For 16 crystals that contain oxygen, the minimum direct gaps were obtained from BLYP calculations carried out in Quantum ESPRESSO, and the results are compiled below. The geometries used here were obtained from an earlier relaxation with PBE. The mean atomic mass column is determined by the formula of each crystal, not by the calculations.

| crystal | structure | minimum direct gap (eV) | mean atomic mass (u) |
|---|---|---|---|
| YAlO3 | R-3c | 5.2 | 32.78 |
| ScGa2InO6 | R3 | 2.8 | 39.52 |
| CaBi2O4 | spinel | 1.9 | 74.58 |
| MgGeO3 | R32 | 2.9 | 28.99 |
| SiO2 | R32 | 5.6 | 20.03 |
| ScInBi2O6 | R3 | 3.3 | 67.37 |
| Ta3SbO10 | Pm | 1.6 | 58.90 |
| RbSrLaTeO6 | F-43m | 3.1 | 53.56 |
| WO3 | P4/ncc | 0.8 | 57.96 |
| LuAlO3 | R3c | 5.4 | 49.99 |
| ScAl2InO6 | R3 | 3.5 | 30.97 |
| ZrO2 | Pca2_1 | 4.0 | 41.07 |
| Rb2TaNbO6 | P4/mmm | 1.9 | 54.08 |
| CaBi2O4 | Imma | 2.0 | 74.58 |
| YBi2ClO4 | P4/mmm | 1.7 | 75.79 |
| LaSc2AlO6 | R3 | 4.4 | 35.18 |

As a general tendency, crystals whose mean atomic mass is higher have a smaller minimum direct gap. One counterexample is found in LuAlO3, whose mean atomic mass is higher than that of MgGeO3 (49.99 u against 28.99 u) while its minimum direct gap is larger (5.4 eV against 2.9 eV). With 5.6 eV, the minimum direct gap of SiO2 is the largest in the set. The smallest minimum direct gap, 0.8 eV, is calculated for WO3. The mean minimum direct gap is 4.6 eV for the 4 members that contain aluminium and 2.6 eV for the remainder of the set.